## Computed mean nearest-neighbour distance, density and band gap for crystals that contain fluorine

Using LDA in SIESTA, we calculated the mean nearest-neighbour distance, density and band gap of 10 crystals that contain fluorine, and the results are listed below. The mean atomic mass is not a calculated result. It follows directly from the formula.

```
crystal         structure  mean atomic mass (u)  mean nearest-neighbour distance (Å)  density (g/cm³)  band gap (eV)
SnSbF               P-6m2                    86                                 2.75             7.28          0.000
Sb2POF             P4/nmm                    62                                 2.43             6.11          0.000
BaLiF3   cubic perovskite                    40                                 2.11             5.64          6.638
GeF2             fluorite                    37                                 2.34             4.67          3.651
NbSe2F               Amm2                    67                                 2.24             4.42          0.000
KCoF3    cubic perovskite                    31                                 2.14             4.15          0.000
SrAlS2F            P4/mmm                    40                                 2.32             3.83          0.000
MgF2             fluorite                    21                                 2.11             3.56          6.332
AlF3            ReO3 type                    21                                 1.78             3.07          7.642
KHF2               I4/mcm                    20                                 1.52             2.69          7.256
```

There is a general tendency for the band gap to be smaller in crystals whose mean nearest-neighbour distance is larger. Exceptions exist. Take GeF2: its mean nearest-neighbour distance, 2.34 Å, is larger than that of KCoF3, 2.14 Å. Yet its band gap, 3.651 eV, is larger than that of KCoF3, 0.000 eV.